### A table of maximum atomic spin moment and density for crystals of three elements

We calculated the maximum atomic spin moment and density of 11 crystals of three elements with PBE+D3(BJ), using the unnamed code, and collect the results here. Unlike the other columns, the mean atomic mass is taken from the formula rather than calculated.

| crystal | structure | mean atomic mass (u) | max. spin moment of an atom (μB) | density (g/cm³) |
|---|---|---|---|---|
| LiV2O5 | Pmmn | 23.60 | 0.35 | 3.4 |
| VMoS4 | P-6m2 | 45.86 | 0.62 | 4.5 |
| ZrVS4 | P-6m2 | 45.07 | 0.72 | 3.9 |
| Ni2CuI6 | C2/m | 104.70 | 1.14 | 6.2 |
| Cr2MoS6 | C2/m | 43.59 | 1.29 | 4.5 |
| VSeS | P-6m2 | 53.99 | 0.69 | 5.0 |
| VSnTe4 | P2/m | 113.34 | 1.12 | 6.8 |
| Nb3VSe8 | P3m1 | 80.12 | 0.83 | 6.6 |
| LaTbTe6 | Amm2 | 132.93 | 5.85 | 7.3 |
| MnPbI4 | R-3m | 128.29 | 4.47 | 5.8 |
| VBrCl | Cm | 55.43 | 2.32 | 4.1 |

- Of all the crystals listed, LaTbTe6 has the largest maximum atomic spin moment (5.85 μB) and LiV2O5 the smallest (0.35 μB).
- On the whole, a larger maximum atomic spin moment goes with a higher mean atomic mass, but not in every case.
- Compare Cr2MoS6 and VSeS. The maximum atomic spin moment is larger for Cr2MoS6 (1.29 μB against 0.69 μB), but the mean atomic mass of Cr2MoS6 is lower (43.59 u against 53.99 u), contrary to the trend.
- The mean maximum atomic spin moment is 0.95 μB for the 7 crystals that contain vanadium and 3.19 μB for all others.